**Results for crystals of space group Pmmm: mean nearest-neighbour distance and density of states near the Fermi level**

For 10 crystals of space group Pmmm, mean nearest-neighbour distance and density of states near the Fermi level were calculated with r2SCAN using GPAW 26.7.0. The results are given below.

```
crystal    mean nearest-neighbour distance (Å)  DOS within 0.2 eV of the Fermi level (states/eV per atom)
Hf2SiGe                                  2.710                                                      0.391
AlCuAgPt                                 2.644                                                      0.341
CoIrRuW                                  2.643                                                      0.446
HfTi3Si4                                 2.641                                                      0.519
ZrWSi2                                   2.632                                                      0.516
HfTi3Ge4                                 2.630                                                      0.440
Ta2SiGe                                  2.611                                                      0.408
NiPtRu2                                  2.526                                                      1.372
HfTi3C4                                  2.158                                                      0.251
HfTi3C2N2                                2.155                                                      0.277
```

Mean nearest-neighbour distance and density of states near the Fermi level do not follow each other in any evident way here. Of all entries, NiPtRu2 has the highest density of states near the Fermi level, 1.372 states/eV per atom, and HfTi3C4 the lowest, 0.251 states/eV per atom. Going down the group in the series HfTi3C4 0.251 states/eV per atom, HfTi3Si4 0.519 states/eV per atom, HfTi3Ge4 0.440 states/eV per atom, the density of states near the Fermi level shows no consistent direction of change.